Maximum shift of a host atom and defect formation energy for a set of arsenic interstitials in crystals that contain phosphorus

Below, 9 arsenic interstitials in crystals that contain phosphorus are listed together with their maximum shift of a host atom and defect formation energy. All values were obtained from calculations with MACE-MPA-0 in MACE 0.3.16.

| crystal | crystal structure | defect | max. shift of a host atom (Å) | defect formation energy (eV) |
|---|---|---|---|---|
| Ga2In2As3P | R3m | As interstitial, cell of 33 atoms | 1.288 | 2.1 |
| Al2AsP | P3m1 | As interstitial, cell of 37 atoms | 1.118 | 2.6 |
| In6Sb2As3P | P3m1 | As interstitial, cell of 37 atoms | 0.687 | 0.3 |
| In5Sb2AsP2 | Cm | As interstitial, cell of 31 atoms | 1.169 | 1.6 |
| AlInAsP | R3m | As interstitial, cell of 29 atoms | 1.272 | 2.3 |
| Al4AsP3 | P-43m | As interstitial, cell of 33 atoms | 1.154 | 3.3 |
| Al5GaAs4P2 | Cm | As interstitial, cell of 37 atoms | 1.059 | 3.0 |
| AlIn4AsP4 | R3m | As interstitial, cell of 31 atoms | 1.192 | 1.7 |
| Al3GaSbAs2P | Pm | As interstitial, cell of 33 atoms | 0.760 | 2.3 |

No clear relation between the defect formation energy and the maximum shift of a host atom is apparent in this table.

Neutral defects are assumed throughout, and their energies are referred to the pure elements, with which atoms are exchanged.